### Table of volume per atom, degree of spin polarisation near the Fermi level and net spin moment per atom for crystals of space group P4/mmm

This table holds the volume per atom, degree of spin polarisation near the Fermi level and net spin moment per atom of 7 crystals of space group P4/mmm. The numbers come from revPBE calculations run in SIESTA. Note the difference: the mean atomic mass is not computed. It is fixed by the formula.

<table>
<tr><th>crystal</th><th>volume per atom (Å³)</th><th>degree of spin polarisation (%)</th><th>mean atomic mass (u)</th><th>net moment per atom (μB)</th></tr>
<tr><td>NbCr3N4</td><td>9.75</td><td>25.0</td><td>38</td><td>1.01</td></tr>
<tr><td>AlRuBi2O6</td><td>12.10</td><td>26.2</td><td>64</td><td>0.12</td></tr>
<tr><td>TaCrC2</td><td>10.48</td><td>41.8</td><td>64</td><td>0.58</td></tr>
<tr><td>InNi6Sn</td><td>13.50</td><td>44.1</td><td>73</td><td>0.10</td></tr>
<tr><td>FeNi</td><td>11.67</td><td>51.2</td><td>57</td><td>1.69</td></tr>
<tr><td>Sr2MnCoO5</td><td>12.99</td><td>71.0</td><td>41</td><td>0.67</td></tr>
<tr><td>Co2Cu</td><td>14.05</td><td>79.6</td><td>60</td><td>1.21</td></tr>
</table>

Co2Cu has the highest degree of spin polarisation near the Fermi level in the table, with 79.6 %. NbCr3N4 has the lowest degree of spin polarisation near the Fermi level, with 25.0 %. Crystals with a higher degree of spin polarisation near the Fermi level tend to have a larger volume per atom as well. Compare TaCrC2 (degree of spin polarisation near the Fermi level 41.8 %, volume per atom 10.48 Å³) with AlRuBi2O6 (degree of spin polarisation near the Fermi level 26.2 %, volume per atom 12.10 Å³). TaCrC2 has the higher degree of spin polarisation near the Fermi level, yet the smaller volume per atom.